# Computed longitudinal speed of sound and formation energy for crystals of four elements

For 9 crystals of four elements, we calculated the longitudinal speed of sound and formation energy with PET-MAD-S 1.6 in UPET 0.3.1, and the results are collected in the table below. The mean atomic mass is not a calculated quantity but follows directly from the chemical formula.

| crystal | longitudinal speed of sound (km/s) | mean atomic mass (u) | formation energy (eV/atom) |
|---|---|---|---|
| HfTi5CN5 (Cm) | 8.16 | 41.66 | -1.8456 |
| Al2Ga3InN6 (Pm) | 7.74 | 38.50 | -0.8629 |
| Al4SbAs2P (Cm) | 5.66 | 51.31 | -0.5139 |
| Ta2Nb2As3P (P1) | 5.44 | 100.43 | -0.7892 |
| In6SbAs3P2 (Cm) | 4.13 | 91.45 | -0.3277 |
| Cs2SrPbF6 (Fm-3m) | 3.68 | 67.46 | -3.2105 |
| Ba2Ag2BiAs (P-3m1) | 3.30 | 129.05 | -0.8601 |
| NaAgAu2F8 (I422) | 3.17 | 56.40 | -1.6081 |
| CsRbPtI6 (F-43m) | 1.86 | 130.54 | -1.1085 |

At 8.16 km/s, the longitudinal speed of sound of HfTi5CN5 is the highest in the table. That of CsRbPtI6, 1.86 km/s, is the lowest. Crystals with a higher mean atomic mass tend to have a lower longitudinal speed of sound. Exceptions do occur. Ta2Nb2As3P has a higher mean atomic mass than NaAgAu2F8 (100.43 u against 56.40 u), yet its longitudinal speed of sound is higher (5.44 km/s against 3.17 km/s).